### Results for zirconium-doped crystals: maximum gap near the Fermi level, change in volume per atom and distance to the site's neighbours

The maximum gap near the Fermi level, change in volume per atom and distance to the site's neighbours of 19 zirconium-doped crystals were computed with the unnamed plane-wave code, using r2SCAN, and are shown in the following table.

```json
[
  {"crystal": "InAs", "crystal structure": "zinc blende", "defect": "Zr-doped, cell of 54 atoms", "max. gap near the Fermi level (eV)": 0.2, "change in volume (%)": 0.6, "mean distance to neighbours (Å)": 2.63},
  {"crystal": "Cu2ZnSnSe4", "crystal structure": "I-42m", "defect": "Zr-doped, cell of 40 atoms", "max. gap near the Fermi level (eV)": 0.3, "change in volume (%)": -0.1, "mean distance to neighbours (Å)": 2.56},
  {"crystal": "Y3Sc4N7", "crystal structure": "C2/m", "defect": "Zr-doped, cell of 42 atoms", "max. gap near the Fermi level (eV)": 0.4, "change in volume (%)": 0.0, "mean distance to neighbours (Å)": 2.27},
  {"crystal": "ThPdSn", "crystal structure": "half-Heusler", "defect": "Zr-doped, cell of 24 atoms", "max. gap near the Fermi level (eV)": 0.4, "change in volume (%)": -2.1, "mean distance to neighbours (Å)": 2.80},
  {"crystal": "YN", "crystal structure": "rock salt", "defect": "Zr-doped, cell of 54 atoms", "max. gap near the Fermi level (eV)": 0.6, "change in volume (%)": -1.0, "mean distance to neighbours (Å)": 2.32},
  {"crystal": "Cu2ZnSnS4", "crystal structure": "I-42m", "defect": "Zr-doped, cell of 32 atoms", "max. gap near the Fermi level (eV)": 0.6, "change in volume (%)": 0.1, "mean distance to neighbours (Å)": 2.44},
  {"crystal": "YScInN3", "crystal structure": "P3m1", "defect": "Zr-doped, cell of 24 atoms", "max. gap near the Fermi level (eV)": 1.3, "change in volume (%)": -1.6, "mean distance to neighbours (Å)": 2.29},
  {"crystal": "ThSnI6", "crystal structure": "P-31c", "defect": "Zr-doped, cell of 32 atoms", "max. gap near the Fermi level (eV)": 1.5, "change in volume (%)": -2.2, "mean distance to neighbours (Å)": 2.88},
  {"crystal": "Ta3N5", "crystal structure": "Cmcm", "defect": "Zr-doped, cell of 48 atoms", "max. gap near the Fermi level (eV)": 1.7, "change in volume (%)": 0.8, "mean distance to neighbours (Å)": 2.17},
  {"crystal": "BiFeO3", "crystal structure": "R3c", "defect": "Zr-doped, cell of 40 atoms", "max. gap near the Fermi level (eV)": 1.7, "change in volume (%)": 2.9, "mean distance to neighbours (Å)": 2.09},
  {"crystal": "InAlN2", "crystal structure": "I-42d", "defect": "Zr-doped, cell of 32 atoms", "max. gap near the Fermi level (eV)": 2.0, "change in volume (%)": 0.9, "mean distance to neighbours (Å)": 2.09},
  {"crystal": "GaIn3O6", "crystal structure": "R3", "defect": "Zr-doped, cell of 40 atoms", "max. gap near the Fermi level (eV)": 2.1, "change in volume (%)": 1.1, "mean distance to neighbours (Å)": 2.13},
  {"crystal": "ScAl2GaN4", "crystal structure": "Pm", "defect": "Zr-doped, +3% biaxial strain in the (010) plane, cell of 32 atoms", "max. gap near the Fermi level (eV)": 2.3, "change in volume (%)": -0.1, "mean distance to neighbours (Å)": 2.12},
  {"crystal": "Nb2O5", "crystal structure": "C2/c", "defect": "Zr-doped, cell of 28 atoms", "max. gap near the Fermi level (eV)": 2.6, "change in volume (%)": 2.3, "mean distance to neighbours (Å)": 2.10},
  {"crystal": "ScAl2InN4", "crystal structure": "I-4", "defect": "Zr-doped, cell of 32 atoms", "max. gap near the Fermi level (eV)": 2.9, "change in volume (%)": 1.2, "mean distance to neighbours (Å)": 2.09},
  {"crystal": "CaTa4O11", "crystal structure": "P6_322", "defect": "Zr-doped, cell of 32 atoms", "max. gap near the Fermi level (eV)": 3.2, "change in volume (%)": 2.2, "mean distance to neighbours (Å)": 2.08},
  {"crystal": "ScTaO4", "crystal structure": "C2/c", "defect": "Zr-doped, cell of 24 atoms", "max. gap near the Fermi level (eV)": 4.2, "change in volume (%)": 0.7, "mean distance to neighbours (Å)": 2.22},
  {"crystal": "SrHfO3", "crystal structure": "I4/mcm", "defect": "Zr-doped, cell of 40 atoms", "max. gap near the Fermi level (eV)": 4.6, "change in volume (%)": 0.2, "mean distance to neighbours (Å)": 2.09},
  {"crystal": "CaF2", "crystal structure": "fluorite", "defect": "Zr-doped, cell of 24 atoms", "max. gap near the Fermi level (eV)": 6.8, "change in volume (%)": 0.0, "mean distance to neighbours (Å)": 2.36}
]
```

Crystals with a larger change in volume per atom mostly have a smaller distance to the site's neighbours. The tendency does not hold for Zr-doped InAs and Zr-doped ScAl2GaN4. With 0.6 % against −0.1 %, Zr-doped InAs has the larger change in volume per atom, but with 2.63 Å against 2.12 Å, its distance to the site's neighbours is larger. No crystal in the table exceeds the change in volume per atom of Zr-doped BiFeO3, which is 2.9 %, and none falls below that of Zr-doped ThSnI6, which is −2.2 %.